# Point defects in crystals that contain aluminium: distance to the site's neighbours and change in volume per atom

We calculated the distance to the site's neighbours and change in volume per atom for 17 point defects in crystals that contain aluminium, using MACE-MPA-0 in MACE 0.3.16, and collected the results in the table that follows.

| crystal | crystal structure | defect | mean distance to neighbours (Å) | change in volume (%) |
|---|---|---|---|---|
| ScAl4InN6 | Cm | Cd-doped, cell of 36 atoms | 2.2103 | 2.6 |
| FeAl2O4 | spinel | Au-doped, cell of 28 atoms | 2.1758 | 2.6 |
| AlGa2As3 | Cm | Cd-doped, cell of 24 atoms | 2.6247 | 2.6 |
| AlInO3 | R32 | 16.7% N | 2.0449 | 2.3 |
| Al | fcc | 3.7% Cd | 2.9062 | 1.5 |
| Zn3Al5 | P2/m | 8.33% Mg | 2.8937 | 1.3 |
| Al5As3P2 | I-4m2 | Sn-doped, cell of 30 atoms | 2.6231 | 0.6 |
| Ti4AlSi3 | I4/mmm | 6.25% Ta | 2.7599 | 0.5 |
| ThAl8Pd4 | I4/mmm | 6.25% Zn | 2.7087 | 0.2 |
| Al8CoCuRu2 | P4/mmm | Pd-doped, cell of 48 atoms | 2.5620 | 0.2 |
| TiAl6W | P4/mmm | Fe-doped, cell of 32 atoms | 2.7259 | −0.1 |
| AlGa7P6N2 | R3m | 14.3% Zn | 2.0044 | −0.8 |
| Al2AsP | P-4m2 | 25% S | 2.4690 | −0.9 |
| Al2CoNi3 | P4mm | Si-doped, cell of 24 atoms | 2.3608 | −1.1 |
| AlGa5N6 | P3m1 | 20% Si | 1.8570 | −1.2 |
| TiAlGa | I-4m2 | Ni-doped, cell of 24 atoms | 2.7505 | −1.5 |
| Al4P3N | P-43m | C-doped, cell of 32 atoms | 1.9940 | −3.5 |

If you try to line up the distances to the site's neighbours against the changes in volume per atom, no clear pattern comes out for these crystals. The mean change in volume per atom is −1.1 % for the 4 crystals that contain phosphorus and 0.8 % for all the rest. With distances to the site's neighbours of 2.0044 Å and 1.9940 Å, AlGa7P6N2 with 14.3% Zn and C-doped Al4P3N are practically level, while their changes in volume per atom, −0.8 % and −3.5 %, differ clearly.